## Crystals of space group P4/mmm: calculated minimum direct gaps

This table reports calculated minimum direct gaps for 9 crystals of space group P4/mmm. The calculations used G0W0@PBE in ABINIT 10.8.3. The crystal structures had been relaxed beforehand with r2SCAN. Mean atomic masses were determined from the formulas and are not computed results.

| crystal | mean atomic mass (u) | minimum direct gap (eV) |
|---|---|---|
| CsSnBrCl2 | 80 | 1.27 |
| ScAlN2 | 25 | 1.66 |
| SrMgSe2 | 67 | 1.67 |
| CsRbH2 | 55 | 4.24 |
| RbNaH2 | 28 | 4.29 |
| Na2IBr | 63 | 5.93 |
| Li2IBr | 55 | 6.23 |
| K2IBr | 71 | 6.32 |
| K2ICl | 60 | 6.60 |

With 6.60 eV, K2ICl shows the largest minimum direct gap of the crystals listed, whereas CsSnBrCl2 shows the smallest minimum direct gap, 1.27 eV. Within the present data, the minimum direct gap gives no clear indication of the mean atomic mass.